# Gap between filled and empty levels, change in volume per atom and maximum atomic spin moment of point defects in crystals that contain hafnium from calculation

Calculated gap between filled and empty levels, change in volume per atom and maximum atomic spin moment of 9 point defects in crystals that contain hafnium are collected in the table. All values were obtained with HSE06 in the unnamed code.

| crystal | crystal structure | defect | gap between filled and empty levels (eV) | change in volume (%) | max. spin moment of an atom (μB) |
|---|---|---|---|---|---|
| HfPbO3 | R3c | Ag-doped, cell of 30 atoms | 1.0 | -3.344 | 0.2 |
| HfO2 | P4_2/nmc | 25% Co | 2.1 | -1.670 | 3.3 |
| Hf3N4 | I-43d | Cr-doped, cell of 28 atoms | 0.8 | -0.637 | 2.1 |
| HfSiO4 | I4_1/amd | Rh-doped, cell of 48 atoms | 1.9 | -0.311 | 0.6 |
| La2MgHfO6 | P2_1/c | 4.17% N | 2.3 | 0.567 | 0.7 |
| SrHfO3 | I4/mcm | K-doped, cell of 30 atoms | 0.0 | 0.931 | 0.1 |
| Hf2CN4 | P-3m1 | Bi-doped, cell of 28 atoms | 0.5 | 2.393 | 0.2 |
| HfNb3O6 | R-3 | La-doped, cell of 40 atoms | 0.8 | 2.994 | 0.2 |
| Sr2Hf3O8 | C2/m | P-doped, cell of 26 atoms | 1.7 | 3.526 | 0.5 |

Values of the maximum atomic spin moment lie between 0.1 μB, for K-doped SrHfO3, and 3.3 μB, for HfO2 with 25% Co. A larger gap between filled and empty levels is, in most cases, accompanied by a larger maximum atomic spin moment. The trend does not hold for P-doped Sr2Hf3O8 and Cr-doped Hf3N4. Although the gap between filled and empty levels of P-doped Sr2Hf3O8 is larger (1.7 eV compared with 0.8 eV), its maximum atomic spin moment is smaller, at 0.5 μB against 2.1 μB.